A table of density of states near the Fermi level, maximum atomic spin moment and degree of spin polarisation near the Fermi level for crystals of three elements

Here are the density of states near the Fermi level, maximum atomic spin moment and degree of spin polarisation near the Fermi level I calculated for 7 crystals of three elements, using r2SCAN+rVV10 as implemented in VASP. The geometries come from an earlier relaxation with rVV10, not from these calculations.

\begin{tabular}{lrrr}
\hline
crystal & DOS within 0.2 eV of the Fermi level (states/eV per atom) & max. spin moment of an atom (μB) & degree of spin polarisation (\%) \\
\hline
VCrS4 (P-6m2) & 0.355 & 2.36 & 55.30 \\
ScVBr6 (P-31m) & 0.670 & 1.95 & 100.00 \\
Pt2MoS6 (C2/m) & 0.168 & 1.69 & 94.83 \\
ZrMoS4 (P2/m) & 0.407 & 1.36 & 41.95 \\
VSbS4 (P-6m2) & 0.356 & 1.24 & 25.41 \\
ReTeSe (P-3m1) & 0.449 & 1.04 & 73.84 \\
ReMoTe4 (P-6m2) & 0.333 & 1.02 & 74.46 \\
\hline
\end{tabular}

Of all the crystals in the table, VCrS4 has the largest maximum atomic spin moment, at 2.36 μB, while ReMoTe4 has the smallest, at 1.02 μB. Between the degree of spin polarisation near the Fermi level and the maximum atomic spin moment I can see no clear relation in this table. Among the crystals that contain vanadium, of which there are 3, the mean maximum atomic spin moment comes to 1.85 μB. The other crystals have a mean of 1.28 μB.